The following defect formation energy and outward shift of the neighbours values were obtained from UPET 0.3.1 calculations with PET-OMat-S. The set comprised 17 point defects in crystals that contain boron.

| crystal | crystal structure | defect | defect formation energy (eV) | mean outward shift of neighbours (Å) |
|---|---|---|---|---|
| GaBAsP | R3m | B-on-P antisite, cell of 28 atoms | 1.90 | -0.257 |
| AlB4P5 | Cm | B vacancy (site 2 of 4), cell of 29 atoms | 2.78 | -0.095 |
| MgBC | P-6m2 | C-on-B antisite, cell of 36 atoms | 2.36 | -0.062 |
| GdB6 | Pm-3m | B vacancy, cell of 27 atoms | 2.97 | -0.050 |
| BN | – | N vacancy, sheet, cell of 31 atoms | 6.93 | -0.048 |
| MoB2 | P6_3/mmc | Mo vacancy, cell of 47 atoms | 1.89 | -0.036 |
| MnCoB2 | I-4m2 | Mn vacancy, cell of 31 atoms | 2.33 | -0.012 |
| Fe2B | I4/mcm | B vacancy, cell of 23 atoms | 1.51 | -0.006 |
| Co9Ge4B2 | I-42m | B vacancy, cell of 29 atoms | 1.70 | -0.006 |
| Ni2B | I4/mcm | B vacancy, cell of 23 atoms | 0.23 | 0.000 |
| TiNbB4 | P6/mmm | Nb-on-Ti antisite, cell of 54 atoms | 1.15 | 0.027 |
| MgAl3B8 | Pmmm | Mg-on-Al antisite (site 2 of 2), cell of 48 atoms | -0.41 | 0.028 |
| LiBC5 | Amm2 | C vacancy (site 3 of 3), cell of 27 atoms | 5.15 | 0.035 |
| B8PN7 | Cm | P-on-B antisite (site 4 of 8), cell of 48 atoms | 6.86 | 0.074 |
| GaBN2 | P3m1 | N vacancy (next to 3 B and 1 Ga), cell of 35 atoms | 2.76 | 0.169 |
| Al3BN4 | P-42m | Al vacancy (site 2 of 2), +2.4% biaxial strain in the (001) plane, cell of 31 atoms | 7.65 | 0.175 |
| AlBN2 | Cm | B vacancy (site 1 of 2), cell of 31 atoms | 7.64 | 0.224 |

The data showed no consistent trend between the outward shift of the neighbours and the defect formation energy. The 5 crystals that contain nitrogen had a mean outward shift of the neighbours of 0.119 Å, the others one of -0.036 Å. The outward shift of the neighbours was largest for the B vacancy in AlBN2 (0.224 Å) and smallest for the B-on-P antisite in GaBAsP (-0.257 Å).

The energies listed were for neutral defects, referenced to the pure elements as the source and sink of atoms.